Calculations with PET-OMat-S in UPET give the mean nearest-neighbour distance, shear modulus and bulk modulus of 12 crystals of four elements, collected in the table.

```
crystal	structure	mean nearest-neighbour distance (Å)	shear modulus (GPa)	bulk modulus (GPa)
TaSi3Ge2C2	Pm	2.054	69.8	132.0
Zn3Cd2TeS4	R3m	2.446	20.8	53.5
MnCrGeP	P3m1	2.337	81.0	113.5
Fe4Co3Ni3Pd2	P321	2.485	93.3	174.4
Cd3TeSeS	Imm2	2.675	15.2	43.2
NiPd2WSi2	P3m1	2.553	23.0	181.1
Co2Ni4PdPt	P2/m	2.565	93.7	177.8
Al4GaHgSe8	F-43m	2.598	21.5	56.5
SrLiTiH6	F-43m	1.978	21.2	36.1
Zn2HgSeS2	P3m1	2.431	24.3	56.6
Zr2MnMoB8	Pmmm	2.000	189.9	248.3
ZrNb2MoO8	Pmm2	2.127	111.1	182.0
```

With 248.3 GPa, Zr2MnMoB8 shows the highest bulk modulus. SrLiTiH6 shows the lowest, with 36.1 GPa. In most cases, the bulk modulus is higher where the shear modulus is higher.

Compared with NiPd2WSi2, MnCrGeP has a higher shear modulus, 81.0 GPa against 23.0 GPa, and nevertheless a lower bulk modulus, 113.5 GPa against 181.1 GPa. The 3 crystals that contain sulfur have a mean bulk modulus of 51.1 GPa, the others one of 144.6 GPa.